We have now calculated the band gap, ionisation energy and electron affinity for 8 films that contain nitrogen, using RPBE in SIESTA 5.4.2, and the results are collected in the table. The crystal structures were relaxed beforehand with PBEsol.

```
crystal          crystal structure    film  band gap (eV)  ionisation energy (eV)  electron affinity (eV)
GeSn2N4(010)                P2_1/m   8.3 Å           0.16                    5.38                    5.22
Sn3N4(0001)                 P6_3/m   6.9 Å           0.28                    4.94                    4.67
In4AsP2N(11-20)                R3m  10.1 Å           0.60                    4.87                    4.27
Ta3N5(001)                    Cmcm   5.1 Å           0.75                    4.75                    4.00
YSc2InN4(100)               I4/mmm  11.6 Å           0.97                    3.35                    2.38
ZnGeN2(010)                 P2_1/c   6.4 Å           1.68                    5.60                    3.92
Si3N4(0001)                 P6_3/m   7.3 Å           1.83                    5.58                    3.75
AlN(110)               zinc blende   6.2 Å           2.63                    5.60                    2.97
```

Of the crystals in the table, AlN(110) has the largest band gap, at 2.63 eV, and GeSn2N4(010) the smallest, at 0.16 eV. On the whole, the electron affinity goes down as the band gap goes up, although some crystals may not fit the trend. Si3N4(0001) and YSc2InN4(100) go against this. The band gap of Si3N4(0001) is larger (1.83 eV versus 0.97 eV), but its electron affinity, 3.75 eV, is larger than the 2.38 eV of YSc2InN4(100).